Computed density, formation energy and lattice parameter a for crystals of space group P-4m2 that contain arsenic

In this table, 8 crystals of space group P-4m2 that contain arsenic appear with their density, formation energy and lattice parameter a. None of the numbers were measured. All were calculated with LDA in Quantum ESPRESSO.

```
crystal    density (g/cm³)  formation energy (eV/atom)   a (Å)
Al2SbAs                4.1                      -0.283  4.1505
KGaCuAs2               4.5                      -0.199  3.8430
RbGaCuAs2              4.9                      -0.186  3.8570
CsGaCuAs2              5.3                      -0.188  3.8722
Ga2SbAs                5.6                      -0.194  4.1266
GaInAs2                5.6                      -0.239  4.1074
In2SbAs                5.8                      -0.125  4.4191
Cu3PtAs2              10.5                      -0.024  3.8146
```

Of all entries, Cu3PtAs2 has the highest formation energy (-0.024 eV/atom) and Al2SbAs the lowest (-0.283 eV/atom). Across the table, a higher density is mostly found in crystals whose formation energy is higher. Against this tendency, RbGaCuAs2 has a higher formation energy than GaInAs2 (-0.186 eV/atom against -0.239 eV/atom) but a lower density (4.9 g/cm³ against 5.6 g/cm³).